Change in volume per atom and substitution energy of indium-doped crystals, calculated values

This entry collects the change in volume per atom and substitution energy of 10 indium-doped crystals. The values are results of PBE calculations performed with VASP.

```
crystal   crystal structure                                                               defect  change in volume (%)  substitution energy (eV)
GeSnSe4                 I-4                                           In-doped, cell of 30 atoms                −1.774                     0.491
IrRu                   R-3m                                           In-doped, cell of 32 atoms                 1.225                     1.079
Si7Ge2C3                 Cm                                           In-doped, cell of 36 atoms                 0.981                     1.316
PbTiO3                 P4mm                                           In-doped, cell of 30 atoms                −0.293                     1.042
ScAuGe               P6_3mc                                           In-doped, cell of 36 atoms                 0.853                     2.094
SiC                   I-4m2  In-doped, +0.5% biaxial strain in the (001) plane, cell of 32 atoms                 1.855                     4.291
Mg2ZnO3                C2/c                                           In-doped, cell of 36 atoms                 3.621                     2.097
W3MoSi8                Pmmm                                           In-doped, cell of 24 atoms                 2.866                     2.496
CdSiAs2               I-42d                                           In-doped, cell of 32 atoms                 1.133                     0.643
ZnCdSeS                P3m1                                           In-doped, cell of 32 atoms                 1.045                     0.801
```

The change in volume per atom ranges from −1.774 % for In-doped GeSnSe4 to 3.621 % for In-doped Mg2ZnO3. In general, a larger change in volume per atom is accompanied by a higher substitution energy, though the relation is not strict. The tendency does not hold for In-doped CdSiAs2 and In-doped ScAuGe. With a change in volume per atom of 1.133 %, In-doped CdSiAs2 lies above In-doped ScAuGe at 0.853 %, yet the substitution energy of In-doped CdSiAs2 is lower, with 0.643 eV against 2.094 eV. Averaged over the 3 crystals that contain germanium, the change in volume per atom amounts to 0.020 %. For the others, the average is 1.636 %. Each defect is taken to be neutral. In computing its energy, atoms are exchanged with the pure elements.